Calculated lattice parameter a and Debye temperature for 7 crystals of space group P31m that contain selenium follow. Method: PET-OMat-S+D3(BJ), program: UPET.

| crystal | a (Å) | elastic Debye temperature (K) |
|---|---|---|
| MgZn3Be2Se6 | 6.7573 | 303.3 |
| Mg3Zn3TeSe5 | 7.1788 | 235.0 |
| MgZn3Hg2Se6 | 7.1427 | 203.1 |
| Mg3Zn3Te5Se | 7.5289 | 195.8 |
| Cd6TeSe2S3 | 7.4181 | 178.9 |
| Cd6Te2SeS3 | 7.4950 | 164.0 |
| Cd6Te5Se | 7.8957 | 152.0 |

Of all entries, Cd6Te5Se shows the largest lattice parameter a (7.8957 Å) and MgZn3Be2Se6 the smallest (6.7573 Å). Lattice parameter a and Debye temperature tend to move in opposite directions: where lattice parameter a is larger, Debye temperature is usually lower.

An exception: Mg3Zn3TeSe5 has a larger lattice parameter a than MgZn3Hg2Se6 (7.1788 Å, 7.1427 Å), while its Debye temperature of 235.0 K is higher than the 203.1 K of MgZn3Hg2Se6. Averaged over the 3 crystals that contain cadmium, lattice parameter a is 7.6029 Å. Over the remaining crystals it is 7.1519 Å.